Calculated volume per atom and effective electron mass for crystals that contain hafnium

For 9 crystals that contain hafnium, the volume per atom and effective electron mass were computed at the r2SCAN level in VASP 6.6.1 and are listed here.

```
crystal     structure  volume per atom (Å³)  electron mass (mₑ)
KScHf2O6         Pmm2                13.995                 1.0
ZrHfAl4O10       Amm2                11.053                 1.6
HfGeO4          P-4m2                10.455                 0.3
HfTi3O8          C222                12.051                 0.7
Hf2Pb3O7       I4/mmm                14.799                 0.4
MgHf4ZnO10       Amm2                13.169                 0.5
BaHfSnPbO6       P4mm                14.050                 0.4
Zr2HfTiO8          P2                13.503                 0.9
ZrHfSn2O8          Pm                11.671                 0.5
```

- The largest volume per atom in the table was found for Hf2Pb3O7, at 14.799 Å³. The smallest volume per atom was that of HfGeO4, at 10.455 Å³.
- No clear trend linked the volume per atom to the effective electron mass in this set of crystals.
- A similar volume per atom did not mean a similar effective electron mass: KScHf2O6 had 13.995 Å³ and 1.0 mₑ, BaHfSnPbO6 had 14.050 Å³ and 0.4 mₑ.

Calculations of this kind do not show whether all of these crystals can be made, and some of them exist only on paper.